### Table of volume per atom and band gap for crystals of space group I-42m

The 15 crystals of space group I-42m in the table come with their volume per atom and band gap. These are r2SCAN results from VASP.

| crystal | volume per atom (Å³) | band gap (eV) |
|---|---|---|
| LaAl2BiO6 | 10.8 | 3.0 |
| Zr3TiO8 | 11.1 | 3.8 |
| Zr3HfO8 | 11.2 | 4.7 |
| LiLaTi2O6 | 11.3 | 2.5 |
| ZrSn3O8 | 11.5 | 2.5 |
| Na2CaSiO4 | 12.5 | 4.6 |
| SrSn2PbO6 | 13.4 | 2.2 |
| Zn2GaAgS4 | 20.5 | 2.0 |
| CuAg2AsS4 | 20.9 | 0.3 |
| BeCu2SnSe4 | 21.5 | 0.0 |
| Ga4SbAsP2 | 22.8 | 1.0 |
| Au2HgSiSe4 | 25.5 | 0.0 |
| HfSn3Se8 | 25.8 | 0.0 |
| BaAg2GeSe4 | 26.9 | 0.4 |
| Mg2InAgSe4 | 27.1 | 1.7 |

On the whole, the volume per atom is smaller in crystals whose band gap is larger. Compare Mg2InAgSe4 (band gap 1.7 eV, volume per atom 27.1 Å³) with BeCu2SnSe4 (band gap 0.0 eV, volume per atom 21.5 Å³). Here the crystal with the larger band gap has the larger volume per atom. Mg2InAgSe4 has the largest volume per atom here (27.1 Å³). LaAl2BiO6 has the smallest (10.8 Å³).

Calculations of this kind do not show whether all of these crystals can be made. Some of them exist only on paper.